Calculated band gap and ionisation energy of films with (111) faces

The band gap and ionisation energy of 10 films with (111) faces are listed in the table below. All values were calculated with r2SCAN in the unnamed code.

\begin{tabular}{lrrrr}
\hline
crystal & crystal structure & film & band gap (eV) & ionisation energy (eV) \\
\hline
Ge3Br(111) & – & 10 Å, H-capped, Br at the surface & 0.6 & 5.635 \\
Ca3Cl2F4(111) & – & 9 Å, Cl at the surface & 6.2 & 8.963 \\
Cd3H2F4(111) & – & 10 Å, H at the surface & 2.7 & 5.865 \\
Ca3Br2F4(111) & – & 9 Å, Br at the surface & 4.8 & 7.837 \\
C(111) & diamond & 4.1 Å, H-capped & 3.5 & 4.141 \\
Cu2O(111) & Pn-3m & 9.8 Å & 0.7 & 4.812 \\
Ge3H(111) & – & 10 Å, H-capped, H at the surface & 0.8 & 4.585 \\
CdF2(111) & fluorite & 9.5 Å & 4.0 & 8.606 \\
Cs2SnCl6(111) & Fm-3m & 6.2 Å & 3.5 & 7.135 \\
Mg2C(111) & antifluorite & 12.5 Å & 1.0 & 3.002 \\
\hline
\end{tabular}

The highest ionisation energy in the table is found for Ca3Cl2F4(111) (8.963 eV), and the lowest ionisation energy for Mg2C(111) (3.002 eV). A broad positive relation between band gap and ionisation energy is seen: the crystals with a larger band gap mostly show a higher ionisation energy. An exception to this tendency is provided by C(111) and Ge3Br(111): C(111) has the larger band gap of the two (3.5 eV against 0.6 eV), yet its ionisation energy (4.141 eV) is lower than that of Ge3Br(111) (5.635 eV). Mg2C(111) and Cu2O(111) likewise run counter to the trend, since for Mg2C(111) a larger band gap (1.0 eV versus 0.7 eV) is accompanied by a lower ionisation energy (3.002 eV versus 4.812 eV). The 4 crystals that contain fluorine have a mean ionisation energy of 7.818 eV, compared with 4.885 eV for the remaining crystals.